The following table contains the minimum direct gaps of 9 crystals of three elements. These values were obtained by calculation with TPSS, run in VASP 6.6.1. The crystal structures had been relaxed with PBE before these calculations were made. The mean atomic mass was determined from the chemical formula and not from the calculations.

```
crystal  structure  mean atomic mass (u)  minimum direct gap (eV)
BaPbO3        Imma                 78.51                     0.28
ZrHf3S8      P-4m2                 73.60                     0.82
HfSiC2         R3m                 57.65                     1.26
Zn2SeS       P-4m2                 60.45                     1.67
NbSbO5          Cc                 42.09                     2.25
V2Cd2O7       C2/m                 39.88                     2.73
Mg2ZnO3       C2/m                 27.00                     3.26
Zr3TiO8      I-42m                 37.46                     3.57
MgZr2O5       Cmcm                 35.84                     4.58
```

The table showed a tendency for the minimum direct gap to be smaller in crystals where the mean atomic mass was higher. One exception was Zn2SeS, whose mean atomic mass of 60.45 u was higher than the 57.65 u of HfSiC2, while its minimum direct gap, 1.67 eV, was larger than that of HfSiC2, 1.26 eV. The 6 crystals that contain oxygen had a mean minimum direct gap of 2.78 eV, compared with 1.25 eV for the others.